Crystals that contain aluminium and their volume per atom, density of states near the Fermi level and formation energy

This table contains 11 crystals that contain aluminium. Their volume per atom, density of states near the Fermi level and formation energy were computed with PBEsol in Quantum ESPRESSO.

| crystal | structure | volume per atom (Å³) | DOS within 0.2 eV of the Fermi level (states/eV per atom) | formation energy (eV/atom) |
|---|---|---|---|---|
| SrNbAl2O6 | R32 | 10.094 | 0.5 | -2.724 |
| ScAlIn2O6 | P4/mmm | 11.388 | 0.4 | -1.842 |
| Al2CoNi | Heusler | 11.514 | 0.7 | -0.592 |
| TiAl2Ni3 | P-3m1 | 12.156 | 0.4 | -0.631 |
| AlCu | Pmmn | 13.161 | 0.2 | -0.157 |
| Al4NiPt2Ir | Cmmm | 13.425 | 0.3 | -0.850 |
| TaNbAl6 | C2/m | 15.587 | 0.1 | -0.378 |
| Ca3AlN3 | P4/mmm | 15.783 | 0.3 | -0.891 |
| AlIn5Ni3 | P3m1 | 18.440 | 0.4 | -0.168 |
| AlAs2P2N | P3m1 | 19.530 | 0.4 | 0.316 |
| AlIn2BAs4 | P3m1 | 23.099 | 0.1 | 0.042 |

Among the crystals listed, AlIn2BAs4 has the largest volume per atom, at 23.099 Å³, and SrNbAl2O6 the smallest, at 10.094 Å³. Crystals with a larger volume per atom tend to have a higher formation energy as well. The tendency is not followed by Ca3AlN3 and Al2CoNi. Although the volume per atom of Ca3AlN3 is larger (15.783 Å³ against 11.514 Å³), its formation energy is lower than that of Al2CoNi (-0.891 eV/atom against -0.592 eV/atom). Crystals that contain indium, 3 in number, average 17.642 Å³ in volume per atom, while the remaining crystals average 13.906 Å³.